We calculate the defect formation energy and maximum gap near the Fermi level of 13 bismuth vacancies with PBE, using VASP, and collect the results in the table below.

| crystal | crystal structure | defect | defect formation energy (eV) | max. gap near the Fermi level (eV) |
|---|---|---|---|---|
| ScFeBi2O6 | R3 | Bi vacancy (site 1 of 2), cell of 29 atoms | 3.7 | 0.23 |
| GeBi2Te2Se2 | – | Bi vacancy (next to 3 Se and 3 Te), sheet, cell of 27 atoms | 1.4 | 0.35 |
| BiSbTe2Se | – | Bi vacancy, sheet, cell of 34 atoms | 2.7 | 0.55 |
| Bi2Sb2Te5Se | Cm | Bi vacancy (next to 2 Se and 4 Te), cell of 29 atoms | 1.9 | 0.56 |
| Bi3SbS6 | – | Bi vacancy (site 3 of 3), sheet, cell of 29 atoms | 2.8 | 0.58 |
| TlBiS2 | R-3m | Bi vacancy, +1.5% biaxial strain in the (0001) plane, cell of 27 atoms | 3.3 | 0.93 |
| Ti4Bi2O11 | C2/m | Bi vacancy, cell of 33 atoms | 6.1 | 1.61 |
| KBiS2 | R-3m | Bi vacancy, cell of 27 atoms | 4.7 | 1.73 |
| LaBiI6 | – | Bi vacancy, sheet, cell of 31 atoms | 4.2 | 1.89 |
| LuBi2ClO4 | P4/mmm | Bi vacancy, cell of 31 atoms | 6.6 | 1.92 |
| TiWBi2O8 | C2 | Bi vacancy (site 1 of 2), cell of 23 atoms | 6.5 | 1.95 |
| TiMoBi2O8 | C2 | Bi vacancy (site 2 of 2), cell of 23 atoms | 6.2 | 2.25 |
| Sc2AlBiO6 | R3 | Bi vacancy, cell of 39 atoms | 3.4 | 2.73 |

As a rule, where the defect formation energy is higher, the maximum gap near the Fermi level is larger too. The tendency does not hold for the Bi vacancy in Ti4Bi2O11 and the Bi vacancy in Sc2AlBiO6. With 6.1 eV against 3.4 eV, the Bi vacancy in Ti4Bi2O11 has the higher defect formation energy, yet its maximum gap near the Fermi level (1.61 eV) is smaller than that of the Bi vacancy in Sc2AlBiO6 (2.73 eV).

On average, the defect formation energy comes to 6.3 eV for the 3 crystals that contain titanium and to 3.5 eV for the rest. The defect formation energy ranges from 1.4 eV for the Bi vacancy in GeBi2Te2Se2 to 6.6 eV for the Bi vacancy in LuBi2ClO4.

Defect energies on this page are for neutral defects, with atoms exchanged with the pure elements.